# Computed distance to the site's neighbours and change in volume per atom across lead-doped crystals that contain oxygen

Below are 13 lead-doped crystals that contain oxygen with their distance to the site's neighbours and change in volume per atom. All values were calculated with r2SCAN using the unnamed code.

```
crystal	crystal structure	defect	mean distance to neighbours (Å)	change in volume (%)
Zn3Al2SnO8	Cm	Pb-doped, cell of 28 atoms	2.1907	6.8
Ga4GeO8	C2/m	Pb-doped, cell of 26 atoms	2.2572	6.6
SiO2	P4_12_12	Pb-doped, cell of 24 atoms	2.0320	5.6
Ca2Ga2O5	Ima2	Pb-doped, cell of 36 atoms	2.2438	5.1
MgO2	Pa-3	Pb-doped, cell of 48 atoms	2.4330	4.1
Lu3GaO6	R-3	Pb-doped, cell of 40 atoms	2.2702	3.9
ZnO	zinc blende	Pb-doped, cell of 32 atoms	2.3152	3.6
TiTaO4	I4_1md	Pb-doped, cell of 36 atoms	2.3459	3.6
GaAgO2	Pna2_1	Pb-doped, cell of 32 atoms	2.1577	3.1
MgGaInO4	R3m	Pb-doped, cell of 28 atoms	2.3252	2.3
LiNbO3	R3c	Pb-doped, cell of 40 atoms	2.1450	1.7
NbBiO4	Pnna	Pb-doped, cell of 48 atoms	2.2929	0.0
BaBiO3	R-3	Pb-doped, cell of 30 atoms	2.1851	-0.7
```

Values of distance to the site's neighbours range from 2.0320 Å for Pb-doped SiO2 to 2.4330 Å for Pb-doped MgO2. Sorting by distance to the site's neighbours does not bring the change in volume per atom into any clear order. A similar distance to the site's neighbours does not mean a similar change in volume per atom. For Pb-doped Zn3Al2SnO8 and Pb-doped BaBiO3 the distance to the site's neighbours is 2.1907 Å and 2.1851 Å, but the change in volume per atom is 6.8 % and -0.7 %.